### Calculated density of states near the Fermi level and work function of films with (100) faces

Here we summarize LDA calculations in SIESTA 5.4.2 of the density of states near the Fermi level and work function for 10 films with (100) faces. Before these calculations, all structures had been relaxed with PBEsol.

```
crystal	crystal structure	film	DOS within 0.2 eV of the Fermi level (states/eV per atom)	work function (eV)
RhRu(100)	C2	12.6 Å	1.150	4.82
Co4Pd3(100)	–	10 Å, Pd at the surface	1.098	4.83
WMo(100)	Cmmm	9.4 Å	0.979	3.80
TiAl3(100)	I4/mmm	9.5 Å	0.713	4.22
BaCoNiAs2(100)	I-4m2	7.9 Å	0.697	3.50
Mn2Ga5(100)	P4/mbm	4.3 Å	0.649	4.39
ZrTa2Ga9(100)	C2/m	6.9 Å	0.625	4.38
NiPtSiGe(100)	Pmn2_1	3.5 Å	0.614	5.00
Al5Cu(100)	Cmmm	7.9 Å	0.405	4.34
Al5Ni2(100)	C2/m	8.9 Å	0.350	3.99
```

In this table, RhRu(100) has the highest density of states near the Fermi level, at 1.150 states/eV per atom, and Al5Ni2(100) the lowest, at 0.350 states/eV per atom. Knowing the work function of a crystal here tells you little about its density of states near the Fermi level. The 3 crystals that contain aluminium have a mean density of states near the Fermi level of 0.489 states/eV per atom, and the others one of 0.830 states/eV per atom.